Electron affinity, minimum direct gap and ionisation energy computed for films that contain sulfur

For 8 films that contain sulfur, the electron affinity, minimum direct gap and ionisation energy given below were obtained from LDA calculations performed with CP2K 2026.2. Structural relaxation had been carried out beforehand using PBEsol.

| crystal | crystal structure | film | electron affinity (eV) | minimum direct gap (eV) | ionisation energy (eV) |
|---|---|---|---|---|---|
| Zn4SeS3(010) | Cm | 3.8 Å | 3.172 | 3.1 | 6.26 |
| ZrSO(001) | P2_13 | 11.4 Å | 3.230 | 1.9 | 5.05 |
| ZnS(110) | zinc blende | 3.8 Å | 3.261 | 2.9 | 6.12 |
| Pb3SeS2(110) | I4/mmm | 6.0 Å | 3.359 | 1.3 | 4.64 |
| Al2CS(11-20) | R3m | 6.9 Å | 3.846 | 1.1 | 4.89 |
| Na3AsS4(001) | I-43m | 10.5 Å | 4.356 | 1.6 | 5.97 |
| HgGeS(11-20) | – | 9 Å, Ge at the surface | 4.494 | 0.9 | 4.94 |
| Ag2GeS3(100) | Cmc2_1 | 17.5 Å | 4.951 | 0.8 | 5.71 |

The data indicate an inverse tendency: where the minimum direct gap is larger, the electron affinity is mostly smaller. One departure from the trend involves ZnS(110) and ZrSO(001): ZnS(110) has the larger minimum direct gap of the two (2.9 eV versus 1.9 eV) but the larger electron affinity (3.261 eV versus 3.230 eV). Among the crystals considered, Zn4SeS3(010) has the largest minimum direct gap (3.1 eV) and Ag2GeS3(100) the smallest (0.8 eV).